### Films with (110) faces that contain sulfur: band gap and electron affinity

The table lists band gap and electron affinity for 12 films with (110) faces that contain sulfur. All values were calculated with HSE06@PBE in GPAW. The calculations start from structures already relaxed with PBEsol.

| crystal | crystal structure | film | band gap (eV) | electron affinity (eV) |
|---|---|---|---|---|
| CdS(110) | zinc blende | 18.6 Å | 2.250 | 4.386 |
| SrS(110) | – | 8 Å, Sr at the surface | 3.206 | 1.684 |
| Ba3Sr2S5(110) | – | 11 Å, Sr at the surface | 2.655 | 2.152 |
| Cd5Te2S3(110) | – | 10 Å, Te at the surface | 1.632 | 3.730 |
| Pb2SeS(110) | P4/mmm | 6.0 Å | 1.798 | 2.835 |
| SnSeS(110) | Imma | 5.3 Å | 1.873 | 4.427 |
| ZnS(110) | zinc blende | 5.7 Å | 3.441 | 3.370 |
| Sn2SeS3(110) | Imm2 | 5.2 Å | 1.970 | 4.356 |
| Na2PS3(110) | C2/m | 5.6 Å | 4.079 | 1.641 |
| In2TeS(110) | Pmn2_1 | 7.8 Å | 1.280 | 4.470 |
| Cd5S3O2(110) | – | 10 Å, O at the surface | 1.643 | 4.466 |
| CsKS(110) | half-Heusler | 5.5 Å | 2.596 | 1.156 |

On the whole, band gap runs against electron affinity: where the electron affinity is larger, the band gap tends to be smaller. Compare CdS(110) with Pb2SeS(110). CdS(110) has the larger electron affinity, 4.386 eV against 2.835 eV, and still its band gap of 2.250 eV is larger than the 1.798 eV of Pb2SeS(110). At the top of the range in electron affinity stands In2TeS(110) with 4.470 eV. At the bottom stands CsKS(110) with 1.156 eV. The mean electron affinity is 4.194 eV among the 3 crystals that contain cadmium and 2.899 eV among the others.